A table of crystals of space group P3m1 with their bulk modulus and minimum optical phonon frequency

The table below listed the bulk modulus and minimum optical phonon frequency of 7 crystals of space group P3m1, all calculated with SevenNet-0 in SevenNet.

| crystal | bulk modulus (GPa) | min. optical phonon at Γ (cm⁻¹) |
|---|---|---|
| MnCdTe2 | 35 | 29.85 |
| Al2Ga3InP6 | 72 | 40.06 |
| Zr3Ni2RuSi3 | 137 | 72.57 |
| HfCdN2 | 146 | 55.52 |
| ZrWN | 203 | 99.37 |
| GaB3Sb2As2 | 94 | 41.67 |
| CoNi2Pt2Si4 | 184 | 45.82 |

Of all entries, ZrWN had the highest bulk modulus (203 GPa) and MnCdTe2 the lowest bulk modulus (35 GPa). The table showed a tendency for the bulk modulus to be higher in crystals whose minimum optical phonon frequency was higher. Comparing Zr3Ni2RuSi3 with CoNi2Pt2Si4 gave a counterexample. The minimum optical phonon frequency of Zr3Ni2RuSi3, 72.57 cm⁻¹, was higher than that of CoNi2Pt2Si4, 45.82 cm⁻¹, whereas its bulk modulus, 137 GPa, was lower than the 184 GPa found for CoNi2Pt2Si4. The calculations said nothing about whether every one of these crystals can be synthesised. Some are known only as predictions.